Calculated band gaps of crystals of space group P31m

Using GPAW 26.7.0 with PBE, we computed the band gaps for a set of 11 crystals of space group P31m, listed in the table that follows. The column with the mean atomic mass needs no calculation, since it follows from the chemical formula.

| crystal | band gap (eV) | mean atomic mass (u) |
|---|---|---|
| FeCoNiPd | 0.000 | 69.97 |
| Cd2BiAsSe6 | 0.000 | 98.25 |
| Hg6Te2SeS3 | 0.000 | 136.16 |
| Y3Sc2Al6InN12 | 1.992 | 33.39 |
| Al2In3BN6 | 0.769 | 41.11 |
| Zn6Te2SeS3 | 0.683 | 68.55 |
| PtPb2 | 0.000 | 203.16 |
| Mg2Zn3CdSe3S3 | 1.286 | 57.52 |
| Cd6Te2SeS3 | 0.311 | 92.07 |
| Zn3Hg3Te2Se3S | 0.000 | 110.17 |
| AlGa5N6 | 2.112 | 38.30 |

Moving down a group changes the band gap in a steady downward way here: Zn6Te2SeS3 0.683 eV, Cd6Te2SeS3 0.311 eV, Hg6Te2SeS3 0.000 eV. On the whole, the mean atomic mass and the band gap run against each other: where the mean atomic mass is higher, the band gap tends to be smaller.

An exception to this trend shows up with Mg2Zn3CdSe3S3 and Al2In3BN6. Although Mg2Zn3CdSe3S3 has the higher mean atomic mass of the two (57.52 u against 41.11 u), its band gap is larger, at 1.286 eV against 0.769 eV. Averaged over the 3 crystals that contain aluminium, the band gap is 1.624 eV. For the others it is 0.285 eV.